The mean nearest-neighbour distance and maximum zone-centre phonon frequency without LO shift of 13 crystals that contain oxygen are listed in the table below. All values were calculated with MACE-MPA-0 in MACE 0.3.16.

<table>
<tr><th>crystal</th><th>structure</th><th>mean nearest-neighbour distance (Å)</th><th>max. phonon at Γ, no LO shift (cm⁻¹)</th></tr>
<tr><td>SiCO4</td><td>P-6m2</td><td>1.4340</td><td>1307.5</td></tr>
<tr><td>GaCu3O3</td><td>R32</td><td>1.8871</td><td>654.6</td></tr>
<tr><td>Li2ReMoO6</td><td>R-3</td><td>1.9443</td><td>672.1</td></tr>
<tr><td>Ti2TaNbO8</td><td>C222</td><td>1.9879</td><td>653.7</td></tr>
<tr><td>La2AlRuO6</td><td>C2/m</td><td>2.0301</td><td>614.6</td></tr>
<tr><td>NaTaO3</td><td>R3c</td><td>2.0560</td><td>928.5</td></tr>
<tr><td>LiMg6InO8</td><td>P4/mmm</td><td>2.0922</td><td>642.0</td></tr>
<tr><td>MgZn4CdO6</td><td>P2/m</td><td>2.1642</td><td>528.6</td></tr>
<tr><td>LuYO3</td><td>R3c</td><td>2.2005</td><td>585.8</td></tr>
<tr><td>La2Ti2SeO5</td><td>P4/mmm</td><td>2.2075</td><td>601.9</td></tr>
<tr><td>Sr3Sc2HfO9</td><td>P-3m1</td><td>2.2243</td><td>723.5</td></tr>
<tr><td>InCd2SbO2</td><td>I4/mmm</td><td>2.3771</td><td>370.0</td></tr>
<tr><td>KNaO</td><td>half-Heusler</td><td>2.6515</td><td>228.8</td></tr>
</table>

The highest maximum zone-centre phonon frequency without LO shift in the table is found for SiCO4 (1307.5 cm⁻¹), and the lowest maximum zone-centre phonon frequency without LO shift for KNaO (228.8 cm⁻¹). Crystals with a larger mean nearest-neighbour distance tend to have a lower maximum zone-centre phonon frequency without LO shift.

Counter to the trend, Sr3Sc2HfO9 shows a maximum zone-centre phonon frequency without LO shift of 723.5 cm⁻¹, which is higher than the 614.6 cm⁻¹ found for La2AlRuO6, even though Sr3Sc2HfO9 has the larger mean nearest-neighbour distance (2.2243 Å against 2.0301 Å). In the comparison of NaTaO3 with GaCu3O3, a similar deviation is observed. The larger mean nearest-neighbour distance is found for NaTaO3, with 2.0560 Å against 1.8871 Å, while the maximum zone-centre phonon frequency without LO shift of NaTaO3, 928.5 cm⁻¹, is higher than the 654.6 cm⁻¹ calculated for GaCu3O3.